### Calculated density of states near the Fermi level and lattice parameter a of crystals with the cubic perovskite structure

Calculations with PBEsol in VASP 6.6.1 gave the density of states near the Fermi level and lattice parameter a listed here for 10 crystals with the cubic perovskite structure.

```json
[
  {"crystal": "ErVO3", "DOS within 0.2 eV of the Fermi level (states/eV per atom)": 1.749, "a (Å)": 3.77},
  {"crystal": "TiPbSe3", "DOS within 0.2 eV of the Fermi level (states/eV per atom)": 0.489, "a (Å)": 4.93},
  {"crystal": "LaTiO3", "DOS within 0.2 eV of the Fermi level (states/eV per atom)": 0.392, "a (Å)": 3.91},
  {"crystal": "BaPbO3", "DOS within 0.2 eV of the Fermi level (states/eV per atom)": 0.387, "a (Å)": 4.29},
  {"crystal": "YTiO3", "DOS within 0.2 eV of the Fermi level (states/eV per atom)": 0.365, "a (Å)": 3.84},
  {"crystal": "AlAgO3", "DOS within 0.2 eV of the Fermi level (states/eV per atom)": 0.231, "a (Å)": 3.92},
  {"crystal": "CuWO3", "DOS within 0.2 eV of the Fermi level (states/eV per atom)": 0.230, "a (Å)": 3.86},
  {"crystal": "YCuO3", "DOS within 0.2 eV of the Fermi level (states/eV per atom)": 0.204, "a (Å)": 3.74},
  {"crystal": "RbHgBr3", "DOS within 0.2 eV of the Fermi level (states/eV per atom)": 0.174, "a (Å)": 5.52},
  {"crystal": "LaAgO3", "DOS within 0.2 eV of the Fermi level (states/eV per atom)": 0.172, "a (Å)": 4.03}
]
```

Here the lattice parameter a shows no consistent relation to the density of states near the Fermi level. Although their densities of states near the Fermi level are close (0.174 states/eV per atom for RbHgBr3, 0.172 states/eV per atom for LaAgO3), the lattice parameter a of RbHgBr3 is 5.52 Å and that of LaAgO3 is 4.03 Å.